Crystals that contain zirconium: calculated formation energy, mean nearest-neighbour distance and density

The table lists the formation energy, mean nearest-neighbour distance and density of 10 crystals that contain zirconium. All values were calculated with PBEsol in VASP.

```
crystal     structure  formation energy (eV/atom)  mean nearest-neighbour distance (Å)  density (g/cm³)
ZrTiN2           P3m1                       -1.91                               2.1777             6.56
ZrSn3Te8         R-3m                       -0.25                               2.9178             6.56
KLaZrBiO6       F-43m                       -2.35                               2.2464             6.36
ZrPtSn2Se8       C2/m                       -0.55                               2.5857             6.35
ZrHfNb2O8          Cm                       -3.08                               2.0057             6.17
NaLaZr2O6        Amm2                       -3.26                               2.1275             5.26
ZrTiSi2        Pmn2_1                       -0.92                               2.5248             5.09
ZrSi3O8          Immm                       -2.81                               1.8100             4.60
KZr2AlO6       P4/mmm                       -2.44                               2.1670             4.28
ZrTiSi2O8          Pm                       -2.99                               1.6945             2.37
```

The table shows a link between the two properties. A larger mean nearest-neighbour distance mostly comes with a higher formation energy. The tendency fails for NaLaZr2O6 and ZrSi3O8. Of the two, NaLaZr2O6 has the larger mean nearest-neighbour distance, with 2.1275 Å against 1.8100 Å. But the formation energy of NaLaZr2O6 is lower: -3.26 eV/atom against -2.81 eV/atom. If only the 6 crystals that contain oxygen are counted, the mean formation energy is -2.82 eV/atom. The other crystals give a mean of -0.91 eV/atom. The formation energy ranges from -3.26 eV/atom for NaLaZr2O6 to -0.25 eV/atom for ZrSn3Te8.